Results for films that contain magnesium: ionisation energy, electron affinity and band gap

Below are the ionisation energy, electron affinity and band gap of 11 films that contain magnesium. All values were calculated at the RPBE level with SIESTA 5.4.2. The crystal structures had been relaxed with PBEsol before these calculations.

```json
[
  {"crystal": "MgGeN2(11-20)", "crystal structure": "P3m1", "film": "4.8 Å", "ionisation energy (eV)": 4.9, "electron affinity (eV)": 3.95, "band gap (eV)": 0.9},
  {"crystal": "MgZn3O4(010)", "crystal structure": "Cm", "film": "8.1 Å", "ionisation energy (eV)": 5.4, "electron affinity (eV)": 3.38, "band gap (eV)": 2.0},
  {"crystal": "MgCd3Se3S(11-20)", "crystal structure": "R3m", "film": "4.2 Å", "ionisation energy (eV)": 5.9, "electron affinity (eV)": 3.31, "band gap (eV)": 2.6},
  {"crystal": "Mg5TeS4(11-20)", "crystal structure": "R-3m", "film": "3.8 Å", "ionisation energy (eV)": 5.0, "electron affinity (eV)": 2.86, "band gap (eV)": 2.1},
  {"crystal": "MgZn3S4(11-20)", "crystal structure": "P3m1", "film": "7.7 Å", "ionisation energy (eV)": 6.2, "electron affinity (eV)": 2.86, "band gap (eV)": 3.4},
  {"crystal": "MgS(10-10)", "crystal structure": "P6_3mc", "film": "6.9 Å", "ionisation energy (eV)": 6.1, "electron affinity (eV)": 2.75, "band gap (eV)": 3.3},
  {"crystal": "Mg4ZnO5(001)", "crystal structure": "Immm", "film": "22.4 Å", "ionisation energy (eV)": 4.1, "electron affinity (eV)": 2.06, "band gap (eV)": 2.1},
  {"crystal": "MgScGaO4(11-20)", "crystal structure": "R3m", "film": "4.9 Å", "ionisation energy (eV)": 5.3, "electron affinity (eV)": 2.04, "band gap (eV)": 3.3},
  {"crystal": "LaMg2TaO6(11-20)", "crystal structure": "R-3", "film": "5.6 Å", "ionisation energy (eV)": 5.6, "electron affinity (eV)": 1.96, "band gap (eV)": 3.7},
  {"crystal": "Mg5ZnO6(100)", "crystal structure": "C2/m", "film": "6.3 Å", "ionisation energy (eV)": 4.7, "electron affinity (eV)": 1.33, "band gap (eV)": 3.4},
  {"crystal": "Sr2MgB2O6(100)", "crystal structure": "C2/m", "film": "3.9 Å", "ionisation energy (eV)": 3.5, "electron affinity (eV)": 0.48, "band gap (eV)": 3.1}
]
```

The largest band gap in the table belongs to LaMg2TaO6(11-20) (3.7 eV), and the smallest to MgGeN2(11-20) (0.9 eV). Crystals with a larger electron affinity tend to have a smaller band gap, although the trend is not strict. An exception is MgZn3S4(11-20): its electron affinity (2.86 eV) is larger than that of Sr2MgB2O6(100) (0.48 eV), yet its band gap (3.4 eV) is larger than that of Sr2MgB2O6(100) (3.1 eV). Mg4ZnO5(001) and MgScGaO4(11-20) are practically equal in electron affinity (2.06 eV, 2.04 eV) yet differ clearly in band gap (2.1 eV, 3.3 eV).